This entry collects lattice parameter c and volume per atom of 6 crystals of space group P4_2/mmc that contain nitrogen, each obtained with PET-MAD-S 1.6 in UPET 0.3.1.

| crystal | c (Å) | volume per atom (Å³) |
|---|---|---|
| KSrN | 6.5195 | 26.07 |
| SrInN | 7.1836 | 21.49 |
| SrHgN | 6.9557 | 21.48 |
| SrAgN | 7.0524 | 19.74 |
| SrLiN | 7.0677 | 18.03 |
| LiPbN | 6.9063 | 16.89 |

The table gives no sign of a systematic relation between lattice parameter c and volume per atom.